Computed values of the band gap, lattice parameter c and mean nearest-neighbour distance are given for 14 crystals of space group Imm2 that contain nitrogen. We used GFN1-xTB within tblite.

\begin{tabular}{lrrr}
\hline
crystal & band gap (eV) & c (Å) & mean nearest-neighbour distance (Å) \\
\hline
B3SbN4 & 0.000 & 6.26 & 1.460 \\
B7SbN8 & 0.000 & 4.77 & 1.502 \\
B4AsN3 & 0.000 & 4.90 & 1.534 \\
AlB3PN3 & 1.620 & 5.05 & 1.559 \\
B3PN2 & 3.205 & 3.94 & 1.647 \\
B3AsN2 & 3.027 & 3.96 & 1.652 \\
B4P3N & 0.746 & 5.26 & 1.654 \\
B5As2N3 & 1.363 & 3.99 & 1.655 \\
B5P3N2 & 2.124 & 4.21 & 1.726 \\
GaB3P2N2 & 0.763 & 5.16 & 1.728 \\
B3P2N & 2.079 & 4.26 & 1.732 \\
AlB3P2N2 & 0.590 & 5.06 & 1.732 \\
B5As3N2 & 1.345 & 4.29 & 1.755 \\
B3As2N & 1.243 & 4.34 & 1.760 \\
\hline
\end{tabular}

In most cases, the crystals with a larger band gap have a smaller lattice parameter c. An exception appears for GaB3P2N2 and B7SbN8. Their band gaps are 0.763 eV and 0.000 eV, so the band gap of GaB3P2N2 is larger. Their lattice parameters c are 5.16 Å and 4.77 Å, so the lattice parameter c of GaB3P2N2 is larger.